**Values of bulk modulus, minimum optical phonon frequency and Young's modulus for crystals that contain niobium**

This table contains calculated bulk modulus, minimum optical phonon frequency and Young's modulus for 7 crystals that contain niobium. Method: PBEsol. Code: VASP 6.6.1. The mean atomic mass is fixed by the formula and does not depend on the calculations.

```
crystal,structure,bulk modulus (GPa),min. optical phonon at Γ (cm⁻¹),Young's modulus (GPa),mean atomic mass (u)
TaNbW2Si8,Cmm2,209.5,104.3,405.0,72.2
TaNb,Cmmm,195.6,116.9,147.1,136.9
Nb3V,Pmma,183.3,72.9,100.6,82.4
NbSi2,I4/mmm,182.5,268.6,331.7,49.7
Na2NbSbO6,R-3,146.9,73.3,179.8,35.7
TiNbAl6,C2/m,122.5,163.0,238.6,37.8
NbCu3Te2S2,Cmm2,42.2,68.0,65.4,75.4
```

A higher minimum optical phonon frequency mostly goes with a higher Young's modulus in these crystals. Counter to this, TiNbAl6 combines a higher minimum optical phonon frequency than TaNbW2Si8 (163.0 cm⁻¹ against 104.3 cm⁻¹) with a lower Young's modulus (238.6 GPa against 405.0 GPa). The Young's modulus ranges from 65.4 GPa for NbCu3Te2S2 to 405.0 GPa for TaNbW2Si8.